**Band gaps across crystals that contain bromine**

For this table we took 9 crystals that contain bromine and ran r2SCAN calculations in the unnamed plane-wave code to get their band gaps. We did not relax the structures in these runs. That had been done beforehand with PBE+D3(BJ). Mean atomic mass was taken straight from the formula rather than from the calculations.

\begin{tabular}{lrrr}
\hline
crystal & structure & mean atomic mass (u) & band gap (eV) \\
\hline
Sb2Br3Cl3 & Pm & 73.7 & 3.15 \\
Ir2Br3Cl3 & Pm & 91.3 & 1.48 \\
TaSbBr8 & P2/m & 94.2 & 0.46 \\
TiBr3 & R-3 & 71.9 & 0.38 \\
Ti2Br3Cl3 & Pm & 55.2 & 0.23 \\
NbPBr & P-6m2 & 67.9 & 0.00 \\
ZnCuAsBr & R3m & 70.9 & 0.00 \\
Ru2Br3Cl3 & Pm & 68.5 & 0.00 \\
ScVBr6 & P-31m & 71.9 & 0.00 \\
\hline
\end{tabular}

When we lined up band gap against mean atomic mass, the crystals with a larger band gap mostly had a higher mean atomic mass too, though not in every case. Take Ti2Br3Cl3 and ZnCuAsBr. Ti2Br3Cl3 had a larger band gap (0.23 eV vs. 0.00 eV) but a lower mean atomic mass (55.2 u vs. 70.9 u), which went against the trend. Sb2Br3Cl3 and TaSbBr8 broke the pattern too: Sb2Br3Cl3 had the larger band gap, 3.15 eV against 0.46 eV, yet its mean atomic mass was lower, 73.7 u against 94.2 u.